# Films with (11-20) faces: maximum atomic spin moment and density of states near the Fermi level

Using VASP 6.6.1 with PBE, we computed the maximum atomic spin moment and density of states near the Fermi level of 15 films with (11-20) faces. The results are listed in the table. For the geometry, structures that had previously been relaxed with PBEsol were used.

```
crystal          crystal structure                    film  max. spin moment of an atom (μB)  DOS within 0.2 eV of the Fermi level (states/eV per atom)
TiMnSb2(11-20)                   –  8 Å, Ti at the surface                               2.9                                                       0.82
FeCo(11-20)                   R-3m                   7.5 Å                               2.9                                                       1.17
MnNiSb2(11-20)                   –  8 Å, Ni at the surface                               2.5                                                       0.77
CoNiPd(11-20)                 P3m1                   7.8 Å                               2.0                                                       1.19
CoRh(11-20)                   R-3m                   9.1 Å                               1.9                                                       1.49
CdCoTe2(11-20)                 R3m                   6.4 Å                               1.9                                                       0.97
CoCu(11-20)                      –  7 Å, Co at the surface                               1.8                                                       1.05
Co2Cu3Ru(11-20)                  –  7 Å, Ru at the surface                               1.7                                                       0.97
ZnCoTe2(11-20)                 R3m                   6.2 Å                               1.6                                                       0.82
Co2NiCu3(11-20)                  –  7 Å, Ni at the surface                               1.6                                                       1.00
AlCo2Cu3(11-20)                  –  7 Å, Al at the surface                               1.4                                                       0.81
Co3Ge2(11-20)                P-6m2                   5.8 Å                               1.1                                                       1.05
TaVN2(11-20)                 P-6m2                   8.5 Å                               0.9                                                       0.37
NiPd(11-20)                   R-3m                   5.3 Å                               0.9                                                       1.68
KTiSe2(11-20)                  R3m                   5.6 Å                               0.5                                                       0.35
```

Sorting the crystals by maximum atomic spin moment did not bring them into any recognisable order of density of states near the Fermi level.